Calculated band gap, layer spacing and mean nearest-neighbour distance of sheets that contain indium

The band gap, layer spacing and mean nearest-neighbour distance in this table belong to 10 sheets that contain indium and result from calculations with PBE+D3(BJ) in VASP.

```
crystal                         form  band gap (eV)  layer spacing (Å)  mean nearest-neighbour distance (Å)
In2S3          turned 180°, S over S           0.96               9.64                                2.583
MnInBiTe4                   2 layers           0.00              13.40                                2.909
AlIn3Bi2Sb2                 2 layers           0.00               4.97                                2.907
GaIn5Te3Se3                 2 layers           0.94               8.51                                2.654
Ga2In2TeSe3                 2 layers           0.93               8.33                                2.545
InSb3Te6                    2 layers           0.19               9.94                                2.991
GaInTe2      turned 180°, Te over In           0.81               8.61                                2.697
In2BiSbTe6                  2 layers           0.00               9.92                                2.977
GaIn2S4                     2 layers           0.00              12.61                                2.453
VInSe4                      2 layers           0.00               5.75                                2.511
```

The band gap and the layer spacing show no clear relation in this table. Split the table into the 3 crystals that contain bismuth and the rest. The mean band gap is 0.00 eV in the first group and 0.55 eV in the second.